The table below lists the ionisation energy and surface energy of 15 films with (010) faces that contain oxygen, all calculated with PBE in CP2K.

```
crystal         crystal structure    film  ionisation energy (eV)  surface energy (J/m²)
GeSnO4(010)                P2_1/c   4.7 Å                     8.4                  0.855
Sr2ZnWO6(010)              P2_1/c   8.4 Å                     5.9                  1.005
ZrGeO4(010)                  Cmmm   6.8 Å                     7.6                  0.752
Mg3Zn2O5(010)                Immm   8.6 Å                     5.2                  0.759
TaVO5(010)                 P2_1/m   3.7 Å                     7.0                  0.463
LaBO3(010)                 P2_1/m  10.3 Å                     6.3                  1.020
VInO4(010)                   P2/c   5.7 Å                     8.0                  0.185
AlGaCu2O4(010)               C2/m   7.4 Å                     4.7                  1.099
TiO2(010)                    Pbca   9.3 Å                     7.9                  0.794
Ta2O5(010)                   Pmmn  19.5 Å                     5.5                  0.667
Ba2TaBiO6(010)               C2/m  12.2 Å                     5.3                  0.666
YNbO4(010)                   P2/c  10.8 Å                     7.1                  1.154
La2LuYO6(010)                  Cm   7.6 Å                     4.0                  0.989
ZrTi3O8(010)                 Cmmm  10.0 Å                     7.1                  0.755
LuTaO4(010)                  C2/c  16.3 Å                     7.2                  1.311
```

Among these crystals, GeSnO4(010) has the highest ionisation energy (8.4 eV). The lowest value, 4.0 eV, is found for La2LuYO6(010). In this set of crystals, the ionisation energy does not tell us much about the surface energy. The two show no clear connection. Look at VInO4(010) next to TiO2(010). Both have about the same ionisation energy (8.0 eV against 7.9 eV), but the surface energy is 0.185 J/m² for VInO4(010) and 0.794 J/m² for TiO2(010).